Calculated effective electron mass, band gap and mean nearest-neighbour distance of sheets that contain gallium

This table collects effective electron mass, band gap and mean nearest-neighbour distance for 8 sheets that contain gallium, each calculated with PBEsol in GPAW.

| crystal | electron mass (mₑ) | band gap (eV) | mean nearest-neighbour distance (Å) |
|---|---|---|---|
| GaGe2SbS5 | 0.89 | 0.564 | 2.578 |
| GaIn2Sb3S9 | 0.18 | 0.977 | 2.567 |
| AlGa2In3Te2Se4 | 0.18 | 1.426 | 2.543 |
| AlGaAu2Te2Se2 | 0.33 | 0.393 | 2.529 |
| Ga8Te3Se5 | 0.18 | 1.634 | 2.487 |
| Ga2In2SeS3 | 0.21 | 1.725 | 2.451 |
| Ga8TeSe5S2 | 0.19 | 1.754 | 2.429 |
| Ga8Se5S3 | 0.21 | 2.185 | 2.394 |

As a rule, the entries with a larger mean nearest-neighbour distance are those with a smaller band gap. GaIn2Sb3S9 and AlGaAu2Te2Se2 go against this: GaIn2Sb3S9 has the larger mean nearest-neighbour distance of the two (2.567 Å against 2.529 Å), yet its band gap is larger, 0.977 eV against 0.393 eV. Of all entries, Ga8Se5S3 has the largest band gap (2.185 eV) and AlGaAu2Te2Se2 the smallest (0.393 eV).